Below are mean nearest-neighbour distance and minimum direct gap for 15 crystals that contain silicon, as obtained from calculations with PBE in ABINIT.

\begin{tabular}{lrr}
\hline
crystal & mean nearest-neighbour distance (Å) & minimum direct gap (eV) \\
\hline
SiO2 (I4\_1/amd) & 1.7698 & 6.54 \\
SiO2 (P3\_121) & 1.6238 & 6.00 \\
SiO2 (P6\_222) & 1.6214 & 5.71 \\
SiO2 (C2) & 1.6256 & 5.61 \\
ZrHfSi2O8 (I-4m2) & 1.7209 & 5.02 \\
ZrSiO4 (F-43m) & 1.6867 & 4.91 \\
Si2GeO6 (C222) & 1.6353 & 4.56 \\
LuNbSi2O8 (I-4m2) & 1.7249 & 2.81 \\
VGaSi2O8 (I-4m2) & 1.6853 & 1.43 \\
SiC (Imm2) & 1.7506 & 1.14 \\
BaSi2 (Pnma) & 2.7480 & 0.88 \\
YVSi2O8 (I-4m2) & 1.7240 & 0.85 \\
BaSc2Si2 (P4mm) & 2.7855 & 0.73 \\
OsSi (P2\_13) & 2.3843 & 0.57 \\
CaSc2Si2 (P4mm) & 2.6986 & 0.54 \\
\hline
\end{tabular}

SiO2 (I4_1/amd) has the largest minimum direct gap, at 6.54 eV. CaSc2Si2 has the smallest, at 0.54 eV. A larger mean nearest-neighbour distance mostly goes with a smaller minimum direct gap in this table. Compared with Si2GeO6, SiO2 (I4_1/amd) has a larger mean nearest-neighbour distance (1.7698 Å against 1.6353 Å) but a larger minimum direct gap (6.54 eV against 4.56 eV), contrary to the tendency.